The table below lists the lattice parameter a, lattice parameter b and minimum optical phonon frequency of 9 crystals of space group Pmn2_1 that contain germanium, which we calculate with MACE-MPA-0 in MACE.

```
crystal,a (Å),b (Å),min. optical phonon at Γ (cm⁻¹)
CoNiSiGe,3.28,5.29,122
Ni2SiGe,3.33,5.34,119
Si3Ge,3.91,7.81,102
Zr2Ni2SiGe,3.89,6.56,87
Mn2GeB,2.91,6.45,86
Pd2SiGe,3.40,5.74,81
PdPtSiGe,3.56,5.72,53
CoAgGe2,2.90,6.84,47
Pt2SiGe,3.64,5.71,25
```

- We find no clear connection between the lattice parameter b and the minimum optical phonon frequency of these crystals.
- The series Ni2SiGe 119 cm⁻¹, Pd2SiGe 81 cm⁻¹, Pt2SiGe 25 cm⁻¹ replaces one element by the next one down its group, and the minimum optical phonon frequency decreases at every step.
- For the crystals that contain nickel, 3 in number, the mean minimum optical phonon frequency is 109 cm⁻¹, while the remaining crystals average 66 cm⁻¹.
- The minimum optical phonon frequency ranges from 25 cm⁻¹ for Pt2SiGe to 122 cm⁻¹ for CoNiSiGe.